# Table of electron mean free path at 300 K, electron–phonon coupling constant, phonon-limited resistivity at 300 K and volume per atom for crystals of space group Fm-3m

The table below lists the electron mean free path at 300 K, electron–phonon coupling constant, phonon-limited resistivity at 300 K and volume per atom of 13 crystals of space group Fm-3m, all calculated with r2SCAN in the unnamed code.

| crystal | electron mean free path at 300 K (nm) | electron–phonon coupling λ | resistivity from phonons at 300 K (μΩ cm) | volume per atom (Å³) |
|---|---|---|---|---|
| Cu7Pd | 44.20 | 0.100 | 2.4 | 11.948 |
| InCu7 | 22.65 | 0.206 | 3.9 | 12.690 |
| CuAu7 | 22.27 | 0.262 | 4.4 | 16.901 |
| Cu7Rh | 17.96 | 0.147 | 6.3 | 11.823 |
| Cu7Ge | 19.36 | 0.208 | 6.3 | 11.871 |
| TiRh7 | 7.49 | 0.381 | 8.3 | 13.808 |
| TiIr7 | 8.24 | 0.407 | 9.2 | 14.226 |
| Nb3W | 5.08 | 0.788 | 11.2 | 17.345 |
| LiPt7 | 5.98 | 0.491 | 11.4 | 14.812 |
| Nb3Mo | 4.93 | 0.838 | 11.5 | 17.270 |
| CaMg3 | 13.03 | 0.279 | 12.3 | 25.983 |
| Ba2ZrTaO6 | 14.04 | 0.202 | 16.2 | 14.281 |
| AlPd7 | 6.31 | 0.330 | 17.5 | 14.709 |

Crystals with a larger electron–phonon coupling constant mostly have a larger volume per atom as well, though not in every case. TiIr7 and CuAu7 go against this. TiIr7 has the larger electron–phonon coupling constant of the two (0.407 against 0.262), yet its volume per atom is smaller: 14.226 Å³ against 16.901 Å³. LiPt7 and CaMg3 are another exception: LiPt7 has the larger electron–phonon coupling constant (0.491 against 0.279), yet its volume per atom is smaller (14.812 Å³ against 25.983 Å³). The largest volume per atom belongs to CaMg3 (25.983 Å³), the smallest to Cu7Rh (11.823 Å³). The 5 crystals that contain copper have a mean volume per atom of 13.047 Å³, the others one of 16.554 Å³.